### Calculated surface energy, density of states near the Fermi level and work function of films with (001) faces that contain antimony

For 12 films with (001) faces that contain antimony, the surface energy, density of states near the Fermi level and work function were calculated with PBEsol using Quantum ESPRESSO. The results are tabulated below.

| crystal | crystal structure | film | surface energy (J/m²) | DOS within 0.2 eV of the Fermi level (states/eV per atom) | work function (eV) |
|---|---|---|---|---|---|
| PdSbSe(001) | P2_13 | 12.6 Å | 0.57 | 0.35 | 4.78 |
| TaSb2(001) | C2/m | 7.1 Å | 1.82 | 0.67 | 4.72 |
| ZnSnSb2(001) | P-4m2 | 18.8 Å | 0.20 | 0.29 | 4.58 |
| AuSb2(001) | Pa-3 | 6.7 Å | 0.55 | 0.62 | 4.58 |
| GeSb(001) | rock salt | 5.7 Å | 0.27 | 0.37 | 4.56 |
| PdSb2(001) | Pa-3 | 12.9 Å | 0.72 | 0.31 | 4.52 |
| CoSb2(001) | P2_1/c | 11.5 Å | 1.00 | 0.45 | 4.51 |
| Ti3Sn2Sb2(001) | C2/m | 10.7 Å | 0.72 | 0.85 | 4.47 |
| Ni3Sn2Sb2(001) | C2/m | 10.2 Å | 0.86 | 0.48 | 4.46 |
| YSb(001) | rock salt | 18.3 Å | 0.64 | 0.12 | 4.25 |
| In2AuSb2(001) | P2/c | 5.7 Å | 0.39 | 0.45 | 3.98 |
| In2Ni3Sb2(001) | C2/m | 14.9 Å | 0.78 | 0.39 | 3.96 |

PdSbSe(001) had the largest work function, at 4.78 eV, and In2Ni3Sb2(001) the smallest, at 3.96 eV. Across the entries, the work function and the surface energy varied without a clear pattern between them.